Mean nearest-neighbour distance and minimum direct gap of sheets that contain sulfur

All values of mean nearest-neighbour distance and minimum direct gap in this table come from LDA calculations performed with VASP on 7 sheets that contain sulfur.

```
crystal,form,mean nearest-neighbour distance (Å),minimum direct gap (eV)
WS2,5 layers,2.3914,1.66
BiSb3S6,single layer,2.6522,0.98
InSbTe2S,single layer,2.8132,0.87
Bi2S3,single layer,2.7502,1.38
GeBi2Te3S,single layer,2.8935,0.49
ZrS2,"parallel, S over S",2.5350,1.54
Zr2Se3S,single layer,2.5803,0.88
```

In most cases, a larger mean nearest-neighbour distance goes together with a smaller minimum direct gap. One deviation concerns Bi2S3 and Zr2Se3S, where the mean nearest-neighbour distance is larger for Bi2S3 (2.7502 Å, compared with 2.5803 Å for Zr2Se3S) but the minimum direct gap of Bi2S3 (1.38 eV) is larger than that of Zr2Se3S (0.88 eV).